The following table gathers calculated formation energy and mean nearest-neighbour distance for 9 crystals that contain tungsten. The calculations were performed in VASP 6.6.1 at the PBEsol level.

| crystal | structure | formation energy (eV/atom) | mean nearest-neighbour distance (Å) |
|---|---|---|---|
| W3MoO12 | Amm2 | −2.155 | 1.83 |
| Ta2NbWO8 | Pmmm | −2.478 | 2.00 |
| K2W3O9 | P-3m1 | −2.267 | 2.05 |
| AlCo4W | F-43m | −0.100 | 2.42 |
| TiWSi4 | Cmmm | −0.498 | 2.61 |
| HfW3Si8 | Cmmm | −0.432 | 2.62 |
| VW3 | Fm-3m | −0.089 | 2.69 |
| NbReW | Cmme | −0.056 | 2.70 |
| W2Mo5 | C2/m | −0.005 | 2.71 |

A larger mean nearest-neighbour distance tends to accompany a higher formation energy in this table. Compare Ta2NbWO8 with W3MoO12: the mean nearest-neighbour distance is larger for Ta2NbWO8 (2.00 Å, against 1.83 Å), whereas the formation energy is lower (−2.478 eV/atom, against −2.155 eV/atom). The mean nearest-neighbour distance is largest for W2Mo5, with 2.71 Å, and smallest for W3MoO12, with 1.83 Å.